Calculations with WC in GPAW 26.7.0 gave density of states near the Fermi level and maximum atomic spin moment for 6 point defects in crystals that contain oxygen. The table collects the results. The crystal structures had been relaxed beforehand with r2SCAN.

| crystal | crystal structure | defect | DOS within 0.4 eV of the Fermi level (states/eV per atom) | max. spin moment of an atom (μB) |
|---|---|---|---|---|
| FeCo2O4 | Imma | 25% Mn | 0.659 | 3.999 |
| Sr2ZrRuO6 | I4/m | 16.7% F | 0.388 | 0.683 |
| CoPtO2 | R-3m | Au-doped, cell of 28 atoms | 0.427 | 0.002 |
| Cu4O3 | I4_1/amd | 16.7% N | 0.404 | 0.000 |
| Ba2NbFeO6 | P4/mmm | 16.7% Cl | 0.262 | 3.158 |
| CaRhO3 | Cmcm | 16.7% N | 0.333 | 0.158 |

Of the crystals in the table, FeCo2O4 with 25% Mn has the highest density of states near the Fermi level, at 0.659 states/eV per atom. The lowest density of states near the Fermi level belongs to Ba2NbFeO6 with 16.7% Cl, at 0.262 states/eV per atom. Sorting the table by the maximum atomic spin moment does not bring the densities of states near the Fermi level into any clear order.